## Densities of states near the Fermi level of crystals that contain carbon

Using AM05+SOC in VASP, we calculated the densities of states near the Fermi level of 6 crystals that contain carbon, and the results are listed below. The geometries come from an earlier relaxation with PBEsol. Unlike the other columns, the mean atomic mass comes straight from the formula rather than from the calculations.

| crystal | mean atomic mass (u) | DOS within 0.2 eV of the Fermi level (states/eV per atom) |
|---|---|---|
| LuC2 (I4/mmm) | 66 | 0.227 |
| Sc3AlC (Pm-3m) | 35 | 0.231 |
| YC2 (I4/mmm) | 38 | 0.253 |
| LaC2 (I4/mmm) | 54 | 0.330 |
| Hf3AlC (Pm-3m) | 115 | 0.510 |
| Ti3AlC (Pm-3m) | 37 | 0.582 |

At the top end of the density of states near the Fermi level range sits Ti3AlC with 0.582 states/eV per atom, and at the bottom end sits LuC2 with 0.227 states/eV per atom. Knowing the density of states near the Fermi level of a crystal in this set tells you little about its mean atomic mass.